For this exercise I calculated the band gaps of 7 crystals that contain indium with WC, running SIESTA, and collected the results in the table below. For the structures themselves I relied on a prior relaxation with r2SCAN. The mean atomic mass column is taken from the formula, not from the calculations.

```
crystal    structure  mean atomic mass (u)  band gap (eV)
AlGa2InP4         Cm                  50.6           1.10
YScInN3         C2/m                  48.5           1.07
AlGaIn2P4        R3m                  56.3           0.96
Sc2GaInN4       Cmmm                  41.3           0.48
InAg2Au         P3m1                 131.9           0.00
InNiAg2Au        R3m                 117.2           0.00
In4CoPd       P4/mmm                 104.1           0.00
```

Crystals with a higher mean atomic mass mostly have a smaller band gap. Compare AlGa2InP4 with Sc2GaInN4: with mean atomic mass values of 50.6 u and 41.3 u, the mean atomic mass of AlGa2InP4 is higher. Its band gap, however, is larger, at 1.10 eV against 0.48 eV.